For 7 crystals of two elements we compute the density and mean nearest-neighbour distance with MACE-MPA-0 in MACE 0.3.16. The table gives the values. Unlike the other columns, the mean atomic mass results from the formula alone.

| crystal | density (g/cm³) | mean atomic mass (u) | mean nearest-neighbour distance (Å) |
|---|---|---|---|
| NiSi2 (I4/mcm) | 5.030 | 38 | 2.4229 |
| ZrS2 (I-42d) | 2.793 | 52 | 2.4357 |
| YFe3 (R-3m) | 6.844 | 64 | 2.6011 |
| CoAg (P4/mmm) | 9.505 | 83 | 2.6816 |
| NbRe (Cmmm) | 14.256 | 140 | 2.7344 |
| TaRu3 (Cu3Au type) | 13.365 | 121 | 2.7706 |
| LaAs (NiAs type) | 5.912 | 107 | 3.1117 |

- The mean nearest-neighbour distance and the mean atomic mass tend to move together: where the mean nearest-neighbour distance is larger, the mean atomic mass is usually higher too.
- LaAs departs from this tendency. Its mean nearest-neighbour distance is larger than that of NbRe (3.1117 Å against 2.7344 Å), but its mean atomic mass is lower (107 u against 140 u).
- Among the crystals, LaAs reaches the largest mean nearest-neighbour distance with 3.1117 Å, while NiSi2 shows the smallest mean nearest-neighbour distance with 2.4229 Å.